# Calculated maximum atomic spin moments of crystals that contain cobalt

For 6 crystals that contain cobalt, we calculated the maximum atomic spin moments with PBE, using SIESTA, and gathered the results in the table. The crystal structures were relaxed beforehand with PBEsol, a different method from the one used for these values. Unlike the other properties, the mean atomic mass needs no calculation beyond simple arithmetic, since it comes straight from the formula.

```
crystal,structure,mean atomic mass (u),max. spin moment of an atom (μB)
CoCuAgPd,P3m1,84,1.86
CoAg,WC type,83,1.78
Co2PtIr,C2/m,126,1.76
Co4Ni3PtB4,Amm2,54,0.97
NbCo2,P6_3/mmc,70,0.52
LaCo2P2,I4/mmm,64,0.41
```

Look down the table and a trend appears: crystals whose mean atomic mass is higher usually have a maximum atomic spin moment that is larger. The trend does not hold for Co2PtIr and CoCuAgPd. With 126 u against 84 u, Co2PtIr is the one whose mean atomic mass is higher, but its maximum atomic spin moment is smaller (1.76 μB against 1.86 μB). Of all the crystals here, CoCuAgPd has the largest maximum atomic spin moment (1.86 μB) and LaCo2P2 the smallest (0.41 μB).